Collected here are 8 crystals that contain calcium together with their mean nearest-neighbour distance and band gap, as calculated in VASP 6.6.1 with LDA.

```
crystal      structure  mean nearest-neighbour distance (Å)  band gap (eV)
CaSnO3            Amm2                               2.0572           1.69
SrCaHf2O6         Imm2                               2.1126           4.05
CaLiHfNbO6       F-43m                               2.1281           2.50
RbCaHfNbO6       F-43m                               2.1507           2.44
CaSi2             R-3m                               2.5675           0.00
CaAl2Si2         P-3m1                               2.5812           0.00
CaIn2         P6_3/mmc                               2.9619           0.00
CaTl3       Cu3Au type                               3.3152           0.00
```

The largest mean nearest-neighbour distance belongs to CaTl3 (3.3152 Å) and the smallest to CaSnO3 (2.0572 Å). On the whole, the mean nearest-neighbour distance is smaller where the band gap is larger, although the rule is not strict. One exception is CaLiHfNbO6, which has a larger band gap than CaSnO3 (2.50 eV against 1.69 eV) but a larger mean nearest-neighbour distance (2.1281 Å against 2.0572 Å).

Calculations of this kind do not tell us whether all of these crystals can actually be made, and some of them exist only on paper.